### Crystals of space group I4/mmm: density, formation energy and volume per atom

The data cover 14 crystals of space group I4/mmm. Their density, formation energy and volume per atom were computed in UPET 0.3.1 at the PET-OMat-S level. The mean atomic mass is not a result of the calculations. It follows from the formula.

| crystal | mean atomic mass (u) | density (g/cm³) | formation energy (eV/atom) | volume per atom (Å³) |
|---|---|---|---|---|
| TiW2 | 138.5 | 14.24 | -0.049 | 16.2 |
| WMo8 | 105.7 | 11.09 | -0.003 | 15.8 |
| YPt2Sn2 | 143.3 | 10.51 | -0.628 | 22.6 |
| Co5Pd3N2 | 64.2 | 9.23 | 0.047 | 11.5 |
| Zn4Ni3Cu | 62.6 | 8.51 | -0.215 | 12.2 |
| InNi4Sn2Sb | 88.6 | 8.09 | 0.092 | 18.2 |
| TlCu2Se2 | 97.9 | 7.55 | -0.250 | 21.5 |
| CeNi2Si2 | 62.7 | 6.73 | -0.804 | 15.5 |
| Zr2Pb3Se7 | 113.1 | 6.48 | -0.700 | 29.0 |
| YNi2GeB2 | 50.1 | 6.23 | -0.147 | 13.4 |
| Ag3AuCl4 | 82.8 | 6.18 | -0.412 | 22.2 |
| KCu2Se2 | 64.8 | 4.93 | -0.536 | 21.9 |
| Mg2Sn2PbS5 | 65.4 | 4.71 | -0.777 | 23.1 |
| CaN2 | 22.7 | 2.90 | -0.599 | 13.0 |

The volume per atom ranges from 11.5 Å³ for Co5Pd3N2 to 29.0 Å³ for Zr2Pb3Se7. Crystals with a higher mean atomic mass mostly have a larger volume per atom as well. This is a tendency, and exceptions occur. TiW2 and Mg2Sn2PbS5 form an exception. The mean atomic mass of TiW2 is 138.5 u, against 65.4 u for Mg2Sn2PbS5. The volume per atom of TiW2 is 16.2 Å³, which is smaller than the 23.1 Å³ of Mg2Sn2PbS5. A mean volume per atom of 24.1 Å³ holds for the 3 crystals that contain selenium. The remaining crystals give a mean of 16.7 Å³. Co5Pd3N2 and Mg2Sn2PbS5 agree closely in mean atomic mass, with 64.2 u and 65.4 u. They differ clearly in volume per atom, with 11.5 Å³ and 23.1 Å³.